Here you will find 8 crystals of space group P4/nmm together with their density, formation energy and mean nearest-neighbour distance. Every value comes from a MACE-MPA-0 calculation run in MACE 0.3.16.

| crystal | density (g/cm³) | formation energy (eV/atom) | mean nearest-neighbour distance (Å) |
|---|---|---|---|
| LaCuSO | 6.1 | −2.1313 | 2.397 |
| LaCuSeO | 6.7 | −2.0989 | 2.461 |
| LaCuTeO | 7.0 | −1.9695 | 2.536 |
| ThAgPO | 9.3 | −1.9483 | 2.538 |
| YPt2Si2 | 10.2 | −1.1011 | 2.577 |
| NaMnP | 3.5 | −0.4671 | 2.505 |
| Fe2As | 8.0 | −0.0497 | 2.405 |
| InBi | 8.5 | −0.0114 | 3.134 |

Among the crystals in the table, InBi has the largest mean nearest-neighbour distance at 3.134 Å, and LaCuSO has the smallest at 2.397 Å. Crystals with a larger mean nearest-neighbour distance tend to have a higher density as well, though not in every case. An example that goes the other way: the mean nearest-neighbour distance of NaMnP (2.505 Å) is larger than that of Fe2As (2.405 Å), and still NaMnP has a lower density, 3.5 g/cm³ compared with 8.0 g/cm³. Take LaCuSO 2.397 Å, LaCuSeO 2.461 Å, LaCuTeO 2.536 Å: a single element moves down its group from one entry to the next, and the mean nearest-neighbour distance goes up every time.

Keep in mind that these results say nothing about whether each crystal can be made. Some are known only from calculations.